The table holds calculated density of states near the Fermi level and surface energy. It covers 17 films that contain silver. The method is PBE, and the program is Quantum ESPRESSO 7.5.

```json
[
  {"crystal": "Ag2F(11-20)", "crystal structure": "CdI2 type", "film": "6.1 Å", "DOS within 0.2 eV of the Fermi level (states/eV per atom)": 0.1, "surface energy (J/m²)": 0.6},
  {"crystal": "AgAu4(001)", "crystal structure": "Immm", "film": "22.1 Å", "DOS within 0.2 eV of the Fermi level (states/eV per atom)": 0.3, "surface energy (J/m²)": 0.9},
  {"crystal": "CuAg2Sn(100)", "crystal structure": "Pmmn", "film": "9.4 Å", "DOS within 0.2 eV of the Fermi level (states/eV per atom)": 0.3, "surface energy (J/m²)": 0.6},
  {"crystal": "Ca2Ag7(001)", "crystal structure": "Cmcm", "film": "7.1 Å", "DOS within 0.2 eV of the Fermi level (states/eV per atom)": 0.3, "surface energy (J/m²)": 0.7},
  {"crystal": "LiAg(10-10)", "crystal structure": "NiAs type", "film": "7.6 Å", "DOS within 0.2 eV of the Fermi level (states/eV per atom)": 0.3, "surface energy (J/m²)": 0.7},
  {"crystal": "In2Ag(10-11)", "crystal structure": "P-3m1", "film": "10.7 Å", "DOS within 0.2 eV of the Fermi level (states/eV per atom)": 0.4, "surface energy (J/m²)": 0.5},
  {"crystal": "AlNiAg(110)", "crystal structure": "I4mm", "film": "8.5 Å", "DOS within 0.2 eV of the Fermi level (states/eV per atom)": 0.5, "surface energy (J/m²)": 1.2},
  {"crystal": "In2AgSn(110)", "crystal structure": "P4/mmm", "film": "7.0 Å", "DOS within 0.2 eV of the Fermi level (states/eV per atom)": 0.5, "surface energy (J/m²)": 0.4},
  {"crystal": "In3NiAg(11-20)", "crystal structure": "P3m1", "film": "4.6 Å", "DOS within 0.2 eV of the Fermi level (states/eV per atom)": 0.6, "surface energy (J/m²)": 0.6},
  {"crystal": "Ag3O4(010)", "crystal structure": "P2_1/c", "film": "9.3 Å", "DOS within 0.2 eV of the Fermi level (states/eV per atom)": 0.7, "surface energy (J/m²)": 0.9},
  {"crystal": "ScAg2(001)", "crystal structure": "I4/mmm", "film": "17.9 Å", "DOS within 0.2 eV of the Fermi level (states/eV per atom)": 0.7, "surface energy (J/m²)": 1.3},
  {"crystal": "CoAgSi2(010)", "crystal structure": "Pmn2_1", "film": "6.5 Å", "DOS within 0.2 eV of the Fermi level (states/eV per atom)": 0.7, "surface energy (J/m²)": 1.0},
  {"crystal": "MnGaNiAg(110)", "crystal structure": "P4mm", "film": "6.1 Å", "DOS within 0.2 eV of the Fermi level (states/eV per atom)": 0.7, "surface energy (J/m²)": 1.2},
  {"crystal": "CoCuAg(010)", "crystal structure": "P2_1/m", "film": "5.4 Å", "DOS within 0.2 eV of the Fermi level (states/eV per atom)": 0.9, "surface energy (J/m²)": 1.2},
  {"crystal": "AgMo4(010)", "crystal structure": "Fmmm", "film": "6.6 Å", "DOS within 0.2 eV of the Fermi level (states/eV per atom)": 0.9, "surface energy (J/m²)": 2.2},
  {"crystal": "Hf2Ag(100)", "crystal structure": "I4/mmm", "film": "6.4 Å", "DOS within 0.2 eV of the Fermi level (states/eV per atom)": 1.2, "surface energy (J/m²)": 1.8},
  {"crystal": "Ti3Ag(111)", "crystal structure": "Cu3Au type", "film": "9.5 Å", "DOS within 0.2 eV of the Fermi level (states/eV per atom)": 1.7, "surface energy (J/m²)": 1.7}
]
```

- The surface energy ranges from 0.4 J/m² for In2AgSn(110) to 2.2 J/m² for AgMo4(010).
- Crystals with a higher surface energy mostly have a higher density of states near the Fermi level as well.
- Compare AgAu4(001) with In3NiAg(11-20). The surface energy of AgAu4(001), 0.9 J/m², is higher than the 0.6 J/m² of In3NiAg(11-20). The density of states near the Fermi level of AgAu4(001), 0.3 states/eV per atom, is lower than the 0.6 states/eV per atom of In3NiAg(11-20). This goes against the tendency.
- A further case runs against the tendency. For Ca2Ag7(001), the surface energy is 0.7 J/m², and for In2AgSn(110) it is 0.4 J/m². The density of states near the Fermi level of Ca2Ag7(001) is lower, at 0.3 states/eV per atom compared to 0.5 states/eV per atom for In2AgSn(110).
- For the 3 crystals that contain indium, the surface energy averages 0.5 J/m². For all others it averages 1.1 J/m².